The following table contains the formation energy, volume per atom and net spin moment per atom outside the frozen 4f shells of 11 crystals of three elements. These values were obtained by calculation with PBE, run in VASP. No calculation was needed for the mean atomic mass, which was derived from the formula of each crystal.

| crystal | structure | formation energy (eV/atom) | volume per atom (Å³) | mean atomic mass (u) | net moment per atom, without frozen 4f (μB) |
|---|---|---|---|---|---|
| Tb5Fe4Sb4 | R3m | -0.32 | 22.6 | 115.77 | 0.509 |
| Nd3FeP2 | Pnma | -0.95 | 22.3 | 91.75 | 0.000 |
| NdCrS3 | Pnma | -1.70 | 19.0 | 58.48 | 0.000 |
| Ho3Ni2P6 | I4/mmm | -0.84 | 18.3 | 72.55 | 0.000 |
| SmFe6Se8 | R-3 | -0.70 | 18.2 | 74.48 | 0.739 |
| SmCr4Al8 | I4/mmm | -0.20 | 15.7 | 44.17 | 0.000 |
| TmAl8Ni4 | I4/mmm | -0.59 | 14.3 | 47.66 | 0.000 |
| TbFe3Si2 | P6/mmm | -0.54 | 14.2 | 63.77 | 0.000 |
| Ho2Fe17C | C2/m | -0.04 | 12.9 | 64.56 | 1.861 |
| TbV2Fe10 | Immm | -0.07 | 12.9 | 63.02 | 1.282 |
| DyMn2C2 | Fddd | -0.29 | 11.5 | 59.28 | 0.087 |

No crystal in the table exceeded Tb5Fe4Sb4 in volume per atom (22.6 Å³), and none fell below DyMn2C2 (11.5 Å³). The formation energy and the volume per atom generally moved in opposite directions: a higher formation energy mostly went with a smaller volume per atom. This tendency did not hold for Tb5Fe4Sb4 and Ho3Ni2P6. Although Tb5Fe4Sb4 had the higher formation energy (-0.32 eV/atom against -0.84 eV/atom), its volume per atom of 22.6 Å³ was larger than the 18.3 Å³ of Ho3Ni2P6. As is usual for PBE, the volumes were expected to be slightly too large and the densities therefore slightly too low.